Results for crystals that contain hydrogen: elastic constant C12, longitudinal speed of sound and elastic constant C33

The table lists the elastic constant C12, longitudinal speed of sound and elastic constant C33 of 10 crystals that contain hydrogen. All values were calculated with SevenNet-0 in SevenNet.

```
crystal   structure  C12 (GPa)  longitudinal speed of sound (km/s)  C33 (GPa)
ThNi2H2      P6/mmm     163.51                               4.213     201.50
ThCo2H2      P6/mmm     121.18                               4.012     182.00
ThCu2H2      P6/mmm      98.20                               4.183     159.04
LuHS         P4/nmm      71.72                               4.257     103.77
LaHS         P4/nmm      59.02                               4.979     101.53
MnHI       P6_3/mmc      20.95                               3.206     107.62
K2MgH4       I4/mmm      16.74                               5.848      36.99
Al3GaH12       R-3m      12.48                               6.100      58.21
GaIn3H12       R-3m      10.49                               3.746      50.74
K2CdH4       I4/mmm      10.48                               3.676      39.77
```

The elastic constant C33 ranges from 36.99 GPa for K2MgH4 to 201.50 GPa for ThNi2H2. In most pairs of crystals, the one with the higher elastic constant C12 also has the higher elastic constant C33.

An exception appears with K2MgH4 and GaIn3H12. With 16.74 GPa, K2MgH4 has the higher elastic constant C12, while GaIn3H12 has 10.49 GPa. The elastic constant C33 of K2MgH4, 36.99 GPa, is lower than the 50.74 GPa of GaIn3H12. Taken together, the 3 crystals that contain thorium average 180.85 GPa in elastic constant C33. The remaining crystals average 71.23 GPa.